## Density, formation energy and volume per atom of crystals that contain germanium

Calculations with PW91 in VASP give the density, formation energy and volume per atom of 13 crystals that contain germanium, collected in the table below. Unlike the other columns, the mean atomic mass needs no calculation, since the formula alone fixes it.

```
crystal      structure  density (g/cm³)  formation energy (eV/atom)  volume per atom (Å³)  mean atomic mass (u)
TaPt6SiGe          P-6            16.48                     -0.4267                 16.26                   161
Ge3Sn4C          P-43m             5.57                      0.3487                 26.25                    88
ZnGeN2          Pna2_1             5.87                     -0.2153                 11.74                    42
YRe2GeC           Cmcm            11.07                     -0.3066                 16.38                   109
TaWSi3Ge          Amm2             9.80                     -0.2299                 14.73                    87
Y2Re4SiGeC2       Amm2            10.81                     -0.3991                 16.09                   105
Si6GeSn            R3m             3.31                      0.0844                 22.56                    45
TaCo6SiGe          P-6             9.80                     -0.1265                 11.96                    71
Nb2VSi5Ge         I4mm             5.69                     -0.3395                 14.58                    50
MgCo4Ge          P-6m2             7.61                      0.1048                 12.10                    55
CoNi2Ge6        I4/mmm             7.18                     -0.1687                 15.73                    68
W2MoSi4Ge2          C2             9.31                     -0.1347                 14.29                    80
NiGe              Pnma             7.88                     -0.3100                 13.83                    66
```

Looking at density alone, TaPt6SiGe leads with 16.48 g/cm³, and Si6GeSn trails with 3.31 g/cm³. As a rule, density and mean atomic mass rise together in this table. Not every pair fits. With a density of 7.88 g/cm³, NiGe is ahead of Ge3Sn4C at 5.57 g/cm³, but its mean atomic mass of 66 u is lower than the 88 u of Ge3Sn4C. The explanation is space. Each atom of Ge3Sn4C occupies 26.25 Å³, compared with 13.83 Å³ in NiGe, and that more than offsets the greater mass of its atoms.